## Data set on palladium-doped crystals: distance to the site's neighbours and substitution energy

The table below lists the distance to the site's neighbours and substitution energy of 9 palladium-doped crystals, as calculated with PBEsol in VASP.

| crystal | crystal structure | defect | mean distance to neighbours (Å) | substitution energy (eV) |
|---|---|---|---|---|
| Al2Cu | CdI2 type | Pd-doped, cell of 27 atoms | 2.719 | -1.40 |
| AuSb2 | Pa-3 | Pd-doped, cell of 24 atoms | 2.686 | -0.85 |
| Au | hcp | Pd-doped, cell of 36 atoms | 2.865 | -0.35 |
| Rb2PtCl4 | P4/mmm | Pd-doped, cell of 28 atoms | 2.295 | -0.30 |
| TaCo2Ru | P4/mmm | Pd-doped, cell of 32 atoms | 2.628 | -0.29 |
| Al2Pt | I4/mmm | Pd-doped, +1% biaxial strain in the (001) plane, cell of 24 atoms | 2.564 | 0.80 |
| Ba6Ni5O15 | R32 | Pd-doped, cell of 26 atoms | 2.000 | 0.80 |
| InP | zinc blende | Pd-doped, cell of 32 atoms | 2.337 | 1.52 |
| HfO2 | I4_1/amd | Pd-doped, −0.5% biaxial strain in the (001) plane, cell of 30 atoms | 2.005 | 10.82 |

When the crystals are compared in pairs, the one with the larger distance to the site's neighbours usually has the lower substitution energy. This does not hold for Pd-doped Al2Pt compared with Pd-doped Rb2PtCl4. With a larger distance to the site's neighbours, 2.564 Å versus 2.295 Å, Pd-doped Al2Pt nonetheless has a higher substitution energy, 0.80 eV versus -0.30 eV. A comparison of Pd-doped Ba6Ni5O15 and Pd-doped HfO2 shows that a similar distance to the site's neighbours (2.000 Å, 2.005 Å) does not imply a similar substitution energy (0.80 eV, 10.82 eV). The lowest substitution energy was calculated for Pd-doped Al2Cu, -1.40 eV, whereas Pd-doped HfO2 reaches the highest substitution energy in the set, 10.82 eV.